### Calculated effective electron mass and minimum direct gap of crystals that contain oxygen

Calculated effective electron mass and minimum direct gap are given for 11 crystals that contain oxygen, using LDA as implemented in GPAW 26.7.0. Prior to these calculations, the geometries were relaxed using PBEsol. Mean atomic mass is derived from composition, not from the calculations.

```
crystal    structure  electron mass (mₑ)  minimum direct gap (eV)  mean atomic mass (u)
SiO2          P3_221                0.50                    6.024                  20.0
ZrHf3O8        I-42m                0.79                    4.323                  62.9
MgMoO4      I4_1/amd                1.50                    3.587                  30.7
BaSrZr2O6      Fm-3m                0.48                    3.181                  50.3
ZrHfPb2O6       P4mm                0.32                    2.340                  78.0
PbSb2O6        P-31m                0.40                    2.278                  60.7
SnO2          C222_1                0.46                    2.079                  50.2
GaInO3           R-3                0.18                    1.879                  46.5
SnO2        I4_1/amd                0.22                    1.827                  50.2
ZnSnO3           R32                0.19                    1.223                  46.4
BaSn2PbO6       I4mm                0.21                    0.941                  67.8
```

In general, effective electron mass and minimum direct gap rise together in this set. Compared with SiO2, MgMoO4 has a larger effective electron mass (1.50 mₑ versus 0.50 mₑ) and yet a smaller minimum direct gap (3.587 eV versus 6.024 eV). Among all entries, SiO2 has the largest minimum direct gap at 6.024 eV, while BaSn2PbO6 has the smallest at 0.941 eV.